## Values of mean nearest-neighbour distance and surface energy for a set of films that contain nitrogen

All values in the table come from PET-MAD-S 1.6 calculations in UPET, and they cover the mean nearest-neighbour distance and surface energy of 11 films that contain nitrogen.

```json
[
  {"crystal": "Sr2N(11-20)", "crystal structure": "R-3m", "film": "5.7 Å", "mean nearest-neighbour distance (Å)": 2.37, "surface energy (J/m²)": 0.68},
  {"crystal": "AlGaInN3(010)", "crystal structure": "Cm", "film": "4.9 Å", "mean nearest-neighbour distance (Å)": 1.89, "surface energy (J/m²)": 1.90},
  {"crystal": "Ga2AsN(110)", "crystal structure": "C2/m", "film": "3.4 Å", "mean nearest-neighbour distance (Å)": 1.86, "surface energy (J/m²)": 0.64},
  {"crystal": "TaNb2CN2(010)", "crystal structure": "Imm2", "film": "8.8 Å", "mean nearest-neighbour distance (Å)": 2.13, "surface energy (J/m²)": 1.35},
  {"crystal": "TiWCN(11-20)", "crystal structure": "P3m1", "film": "4.3 Å", "mean nearest-neighbour distance (Å)": 2.04, "surface energy (J/m²)": 3.46},
  {"crystal": "Ta2WN3(10-10)", "crystal structure": "P-62m", "film": "8.9 Å", "mean nearest-neighbour distance (Å)": 2.01, "surface energy (J/m²)": 2.96},
  {"crystal": "VN(11-20)", "crystal structure": "P6_3/mmc", "film": "5.5 Å", "mean nearest-neighbour distance (Å)": 1.92, "surface energy (J/m²)": 3.04},
  {"crystal": "NbVN2(11-20)", "crystal structure": "P-6m2", "film": "8.6 Å", "mean nearest-neighbour distance (Å)": 2.04, "surface energy (J/m²)": 3.20},
  {"crystal": "Sc3In2N5(010)", "crystal structure": "Immm", "film": "6.8 Å", "mean nearest-neighbour distance (Å)": 2.23, "surface energy (J/m²)": 1.19},
  {"crystal": "YSc5N6(100)", "crystal structure": "C2/m", "film": "20.6 Å", "mean nearest-neighbour distance (Å)": 2.22, "surface energy (J/m²)": 1.60},
  {"crystal": "HfTi2V2N5(001)", "crystal structure": "Immm", "film": "7.5 Å", "mean nearest-neighbour distance (Å)": 2.02, "surface energy (J/m²)": 3.03}
]
```

As far as this table goes, knowing the surface energy tells you little about the mean nearest-neighbour distance.